Using SIESTA with PW91, the band gaps were calculated for 6 crystals of space group Pnma, and the table below presents them side by side. Before these calculations, the crystal structures had been relaxed with a different method, namely PBEsol. While the other values are calculated, the mean atomic mass simply follows from the chemical formula of each crystal.

| crystal | mean atomic mass (u) | band gap (eV) |
|---|---|---|
| NbIrSi | 104.4 | 0.000 |
| Y3Ru | 91.9 | 0.000 |
| Sr3AsN | 70.4 | 0.735 |
| Ca3AsN | 41.8 | 0.909 |
| YAlO3 | 32.8 | 5.728 |
| Mg3AsN | 32.4 | 1.531 |

Crystals with a higher mean atomic mass tend to have a smaller band gap, although this is a tendency rather than a strict rule. A counterexample is provided by YAlO3, whose mean atomic mass of 32.8 u is higher than the 32.4 u of Mg3AsN, while its band gap (5.728 eV) is nevertheless larger than the 1.531 eV of Mg3AsN. A close similarity in mean atomic mass does not guarantee one in band gap. YAlO3 (32.8 u) and Mg3AsN (32.4 u) are a case in point, with a band gap of 5.728 eV and 1.531 eV. Going down a group for one element while keeping the rest fixed, as in Mg3AsN 1.531 eV, Ca3AsN 0.909 eV, Sr3AsN 0.735 eV, the band gap decreases steadily.

The band gaps from PW91 should be read with the usual caution, since they tend to be smaller than measured ones.